Formation energy, density and volume per atom for a set of crystals that contain lithium

Below are the formation energy, density and volume per atom of 17 crystals that contain lithium, all calculated in GPAW 26.7.0 at the PBE+D3(BJ) level.

| crystal | formation energy (eV/atom) | density (g/cm³) | volume per atom (Å³) |
|---|---|---|---|
| Li2ReCl6 (R-3) | −1.30 | 3.64 | 20.9 |
| LiBiSCl2 (Cmcm) | −1.23 | 4.96 | 21.4 |
| LiAsBr4 (C2/m) | −1.02 | 4.23 | 26.3 |
| LiCuBr2 (P-4m2) | −1.00 | 4.33 | 22.1 |
| LiAlI4 (P-4m2) | −0.89 | 4.51 | 33.2 |
| LiMo3S6 (P-3m1) | −0.84 | 5.10 | 15.9 |
| LiInSe2 (P3m1) | −0.79 | 4.56 | 25.5 |
| LiAuIBr (P3m1) | −0.77 | 6.08 | 28.0 |
| LiInPBr (R3m) | −0.74 | 4.25 | 22.7 |
| LiInPI (R3m) | −0.63 | 4.82 | 24.1 |
| LiAgAu2Br8 (P-1) | −0.61 | 5.93 | 26.8 |
| Li4Ga4Se5S3 (P3m1) | −0.61 | 4.04 | 20.5 |
| Li2Ga2TeSe3 (P3m1) | −0.57 | 4.67 | 23.0 |
| LiGaSb2Se5 (P3m1) | −0.48 | 5.81 | 22.7 |
| LiGaSeS (P-6m2) | −0.46 | 3.47 | 22.5 |
| LiGaSe2 (P-6m2) | −0.37 | 4.03 | 24.2 |
| Li2Be2TeC (P4mm) | −0.09 | 3.87 | 12.3 |

These data show no clear trend of density with formation energy.

Whether every crystal here can be made is not shown by such calculations, and some exist only on paper.